Crystals of space group C2/m that contain hydrogen: formation energy and lattice parameter b

Below are 6 crystals of space group C2/m that contain hydrogen. For each, formation energy and lattice parameter b were calculated with PET-OMAD-S, using UPET.

```
crystal  formation energy (eV/atom)  b (Å)
CaHfH6                       -0.428   3.27
V2H                          -0.198   2.92
Ta2H                         -0.151   3.22
Cu2H                          0.036   2.60
HfPbH6                        0.027   3.22
BaHfH6                       -0.327   3.39
```

Where the lattice parameter b is larger, the formation energy is mostly lower. HfPbH6 and V2H break the trend. The lattice parameter b is larger for HfPbH6 (3.22 Å) than for V2H (2.92 Å). The formation energy is higher for HfPbH6 (0.027 eV/atom) than for V2H (-0.198 eV/atom). Cu2H has the highest formation energy in the table, 0.036 eV/atom. The lowest formation energy belongs to CaHfH6, with -0.428 eV/atom.